### Summary of minimum direct gap, ionisation energy and electron affinity for films with (010) faces that contain oxygen

For 14 films with (010) faces that contain oxygen we calculated the minimum direct gap, ionisation energy and electron affinity with HSE06, running VASP 6.6.1, and the results are summarised below. Before the calculations, the structures were relaxed using r2SCAN.

<table>
<tr><th>crystal</th><th>crystal structure</th><th>film</th><th>minimum direct gap (eV)</th><th>ionisation energy (eV)</th><th>electron affinity (eV)</th></tr>
<tr><td>ScTaO4(010)</td><td>P-1</td><td>15.3 Å</td><td>3.39</td><td>4.567</td><td>1.18</td></tr>
<tr><td>ScOF(010)</td><td>P2_1/c</td><td>5.1 Å</td><td>3.53</td><td>4.707</td><td>1.18</td></tr>
<tr><td>HfGeN2O(010)</td><td>Cc</td><td>12.3 Å</td><td>2.98</td><td>5.566</td><td>2.58</td></tr>
<tr><td>MgCd3O4(010)</td><td>Amm2</td><td>8.6 Å</td><td>1.94</td><td>6.146</td><td>4.22</td></tr>
<tr><td>ZnCdO2(010)</td><td>Cm</td><td>8.5 Å</td><td>2.15</td><td>6.731</td><td>4.59</td></tr>
<tr><td>MgSc2GeO6(010)</td><td>P2_1/c</td><td>5.3 Å</td><td>4.87</td><td>7.362</td><td>2.50</td></tr>
<tr><td>TaVO5(010)</td><td>P2_1/m</td><td>9.3 Å</td><td>2.64</td><td>7.393</td><td>4.78</td></tr>
<tr><td>V2O5(010)</td><td>Pmmn</td><td>5.8 Å</td><td>3.21</td><td>7.647</td><td>4.80</td></tr>
<tr><td>NbAlO4(010)</td><td>Pbcn</td><td>16.9 Å</td><td>4.22</td><td>7.893</td><td>3.73</td></tr>
<tr><td>NbVO5(010)</td><td>Cm</td><td>7.4 Å</td><td>3.42</td><td>8.014</td><td>4.66</td></tr>
<tr><td>PbO2(010)</td><td>Pbcn</td><td>14.8 Å</td><td>1.12</td><td>8.419</td><td>7.38</td></tr>
<tr><td>ZrGeO4(010)</td><td>P2_1/c</td><td>4.7 Å</td><td>4.58</td><td>8.611</td><td>4.03</td></tr>
<tr><td>V2CdO6(010)</td><td>C2/m</td><td>5.4 Å</td><td>4.23</td><td>8.657</td><td>4.50</td></tr>
<tr><td>TiGeO4(010)</td><td>Cmmm</td><td>6.4 Å</td><td>3.37</td><td>8.991</td><td>5.63</td></tr>
</table>

Crystals with a larger electron affinity tend to have a higher ionisation energy as well. Compare TaVO5(010) and ZrGeO4(010): 4.78 eV against 4.03 eV for the electron affinity, but 7.393 eV against 8.611 eV for the ionisation energy, so the ionisation energy of TaVO5(010) is lower despite its larger electron affinity. The electron affinity hardly separates ZnCdO2(010) (4.59 eV) from V2CdO6(010) (4.50 eV), yet their ionisation energies are 6.731 eV and 8.657 eV.